This entry covers 12 carbon vacancies in crystals that contain carbon. Their defect formation energy, maximum shift of a host atom, outward shift of the neighbours and density of states near the Fermi level come from PBEsol calculations run in GPAW 26.7.0.

| crystal | crystal structure | defect | defect formation energy (eV) | max. shift of a host atom (Å) | mean outward shift of neighbours (Å) | DOS within 0.4 eV of the Fermi level (states/eV per atom) |
|---|---|---|---|---|---|---|
| Nb4BP2C | P-3m1 | C vacancy, cell of 31 atoms | 2.04 | 0.05 | 0.04 | 0.34 |
| TiC | rock salt | C vacancy, cell of 31 atoms | -0.99 | 0.08 | 0.08 | 0.23 |
| SiC | I4/mmm | C vacancy, +2% biaxial strain in the (001) plane, cell of 31 atoms | 1.13 | 0.09 | 0.07 | 0.11 |
| HfTa4C5 | C2/m | C vacancy (next to 6 Ta), cell of 29 atoms | 0.58 | 0.09 | 0.08 | 0.30 |
| Al2CS | R-3m | C vacancy, cell of 27 atoms | 1.93 | 0.14 | 0.13 | 0.16 |
| Si5Ge2C | Pmm2 | C vacancy, cell of 31 atoms | 0.62 | 0.22 | -0.07 | 0.18 |
| VSiC2 | P6_3mc | C vacancy (next to 3 Si and 1 V), cell of 31 atoms | 1.80 | 0.30 | -0.14 | 0.55 |
| WSiC2 | P3m1 | C vacancy (next to 4 W), cell of 31 atoms | 0.04 | 0.30 | -0.28 | 0.30 |
| Si3GeC2 | Pmm2 | C vacancy (site 1 of 3), cell of 23 atoms | 1.93 | 0.50 | 0.00 | 0.18 |
| Si3Ge2C | Imm2 | C vacancy, cell of 29 atoms | 0.49 | 0.58 | -0.11 | 0.16 |
| Si4GeSnC4 | P3m1 | C vacancy (site 3 of 4), cell of 29 atoms | 2.66 | 0.83 | -0.17 | 0.16 |
| Si2Ge3C | Cm | C vacancy (next to 1 Ge and 3 Si), cell of 35 atoms | -0.79 | 1.27 | -0.18 | 0.13 |

The outward shift of the neighbours mostly falls as the maximum shift of a host atom rises. It does not hold for the C vacancy in Al2CS and the C vacancy in Nb4BP2C. Here the crystal with the larger maximum shift of a host atom, the C vacancy in Al2CS (0.14 Å against 0.05 Å), is also the one whose outward shift of the neighbours is larger (0.13 Å against 0.04 Å). Of all the crystals listed, the C vacancy in Al2CS comes out with the largest outward shift of the neighbours (0.13 Å), while the C vacancy in WSiC2 has the smallest (-0.28 Å).

All defects here are neutral. Their energies refer to atoms exchanged with the pure elements.